### Mean nearest-neighbour distance and interlayer binding energy for sheets that contain tellurium

The data set covers 10 sheets that contain tellurium. For each crystal it gives mean nearest-neighbour distance and interlayer binding energy, calculated with LDA using GPAW 26.7.0.

| crystal | form | mean nearest-neighbour distance (Å) | binding energy of the two layers (J/m²) |
|---|---|---|---|
| WTeS | turned 180°, S over Te | 2.494 | 0.097 |
| Bi2Te2Se | parallel, Te over Se | 3.018 | 0.286 |
| GaInTe2 | parallel, Te over a hollow | 2.644 | 0.163 |
| BiAsTeSe2 | turned 180°, Te over Se | 2.798 | 0.119 |
| B2TeC | parallel, B over B | 1.777 | 0.589 |
| CoTe2 | turned 180°, Te over Te | 2.478 | 0.407 |
| MoTe2 | turned 180°, Te over Mo | 2.682 | 0.249 |
| Sb2TeSe2 | turned 180°, Se over Se | 2.873 | 0.264 |
| HfTeS | parallel, Te over S | 2.615 | 0.100 |
| WTeSe | turned 180°, Se over Te | 2.573 | 0.093 |

No clear trend links mean nearest-neighbour distance and interlayer binding energy in these data. Compare WTeS with CoTe2. Their mean nearest-neighbour distances nearly match, at 2.494 Å and 2.478 Å. Their interlayer binding energies do not, at 0.097 J/m² and 0.407 J/m².